### Distance to the site's neighbours and change in volume per atom of point defects in crystals that contain tin

We report here the distance to the site's neighbours and change in volume per atom of 11 point defects in crystals that contain tin, each calculated with r2SCAN in the unnamed code.

```
crystal     crystal structure                      defect  mean distance to neighbours (Å)  change in volume (%)
RbSn2AsBr2              P-6m2   S-doped, cell of 24 atoms                             3.24                 -1.01
SnPb5Te4S2                 Pm  Sb-doped, cell of 24 atoms                             3.14                 -0.37
Au5Sn                     R32                    12.5% Pt                             2.91                 -0.86
Cu5AgSn2                 Pmm2  Li-doped, cell of 32 atoms                             2.83                 -0.84
Sn                    diamond  Mo-doped, cell of 32 atoms                             2.73                 -0.89
CuSn                NiAs type                    12.5% In                             2.72                 -0.55
CoSn2                  I4/mcm  Fe-doped, cell of 24 atoms                             2.71                  0.04
Cu2ZnSnSe4                I-4  Ir-doped, cell of 32 atoms                             2.40                 -2.08
Cu2ZnSnS4               I-42m  Ta-doped, cell of 32 atoms                             2.34                 -0.55
Mg2SiSnO6                  R3  Ti-doped, cell of 40 atoms                             1.98                 -1.20
Hf2SiSnO8               I-4m2  Sb-doped, cell of 48 atoms                             1.94                  2.35
```

Sb-doped Hf2SiSnO8 shows the largest change in volume per atom in the set, 2.35 %, and Ir-doped Cu2ZnSnSe4 the smallest, -2.08 %. No clear relation between change in volume per atom and distance to the site's neighbours is apparent in this table.